Films with (010) faces and their calculated mean nearest-neighbour distance, band gap and ionisation energy

The table below lists the mean nearest-neighbour distance, band gap and ionisation energy of 15 films with (010) faces, all calculated with PBEsol in VASP.

| crystal | crystal structure | film | mean nearest-neighbour distance (Å) | band gap (eV) | ionisation energy (eV) |
|---|---|---|---|---|---|
| InI(010) | – | 12 Å, In at the surface | 3.1910 | 1.302 | 4.560 |
| InBr(010) | Cmcm | 18.1 Å | 2.9811 | 0.922 | 4.313 |
| Pb3TeSe2(010) | P2_1/m | 6.6 Å | 2.8144 | 0.480 | 4.572 |
| BaSn2PbS4(010) | C2/m | 6.3 Å | 2.6633 | 0.641 | 3.902 |
| SnS(010) | Pnma | 8.1 Å | 2.5552 | 1.072 | 5.136 |
| Ga3AsP2(010) | Imm2 | 17.5 Å | 2.3595 | 0.792 | 5.094 |
| Ga5As3P2(010) | Cm | 3.9 Å | 2.3369 | 1.601 | 5.349 |
| Sc2InN3(010) | Immm | 4.5 Å | 2.1860 | 1.416 | 4.167 |
| ScAlIn2N4(010) | – | 9 Å, Al at the surface | 2.1630 | 0.801 | 4.801 |
| Mg5ZnO6(010) | Cmmm | 6.3 Å | 2.0956 | 2.277 | 4.407 |
| MgCd3O4(010) | Amm2 | 12.9 Å | 2.0561 | 0.551 | 5.562 |
| HfSnO4(010) | – | 7 Å, O at the surface | 1.9995 | 2.261 | 7.742 |
| YNbO4(010) | C2/c | 10.9 Å | 1.9265 | 3.389 | 7.114 |
| InAlN2(010) | Cm | 8.3 Å | 1.9198 | 1.087 | 5.409 |
| ZnWO4(010) | P2/c | 11.4 Å | 1.8684 | 2.951 | 7.155 |

As a rule, though not in every case, the crystals with a larger mean nearest-neighbour distance are those with a lower ionisation energy. SnS(010) and Mg5ZnO6(010) go against this tendency: with a mean nearest-neighbour distance of 2.5552 Å, SnS(010) exceeds Mg5ZnO6(010) (2.0956 Å) in this respect, yet its ionisation energy, 5.136 eV, is higher than that of Mg5ZnO6(010), 4.407 eV. The ionisation energy is highest for HfSnO4(010) (7.742 eV) and lowest for BaSn2PbS4(010) (3.902 eV).